Listed here are 17 crystals that contain nickel with their maximum zone-centre phonon frequency without LO shift, density and longitudinal speed of sound. The values come from calculations with MEAM, run in LAMMPS 22 Jul 2025.

| crystal | structure | max. phonon at Γ, no LO shift (cm⁻¹) | density (g/cm³) | longitudinal speed of sound (km/s) |
|---|---|---|---|---|
| Ni3Pd | Cu3Au type | 278 | 9.689 | 5.5 |
| MnFeNi6 | Pmm2 | 290 | 8.499 | 5.7 |
| FeCo2Ni | Pmm2 | 293 | 8.575 | 6.0 |
| Ni4Pt3 | C2/m | 245 | 15.168 | 4.5 |
| MnNi3 | Cu3Au type | 318 | 8.495 | 5.6 |
| Ni5Pt | C2/m | 284 | 11.519 | 5.2 |
| Co7Ni2 | P-31m | 300 | 8.867 | 6.0 |
| CoNi3 | R-3m | 308 | 8.904 | 6.1 |
| MnFeNi6 | P4/mmm | 309 | 8.530 | 5.8 |
| Ni2Pd | P-3m1 | 254 | 9.926 | 5.3 |
| NiCu | P4/mmm | 276 | 8.941 | 5.4 |
| Ni3Pd | Pmmm | 285 | 9.732 | 5.4 |
| CoNi2 | C2/m | 305 | 8.884 | 6.1 |
| MnFeNi2 | I-4m2 | 267 | 8.170 | 5.5 |
| Fe4CoNi3 | P4mm | 288 | 8.313 | 5.6 |
| Fe2CoNi | P-6m2 | 298 | 8.325 | 5.9 |
| Fe2CoNi2 | R-3m | 278 | 8.432 | 5.8 |

Averaged over the 7 crystals that contain cobalt, the longitudinal speed of sound is 5.9 km/s, against 5.4 km/s for the rest. The longitudinal speed of sound and the maximum zone-centre phonon frequency without LO shift mostly rise together in this table. Against the trend, FeCo2Ni combines a higher longitudinal speed of sound than MnNi3 (6.0 km/s versus 5.6 km/s) with a lower maximum zone-centre phonon frequency without LO shift (293 cm⁻¹ versus 318 cm⁻¹). Likewise, MnFeNi2 has a higher longitudinal speed of sound than Ni5Pt (5.5 km/s compared with 5.2 km/s), while its maximum zone-centre phonon frequency without LO shift is lower, at 267 cm⁻¹ against 284 cm⁻¹.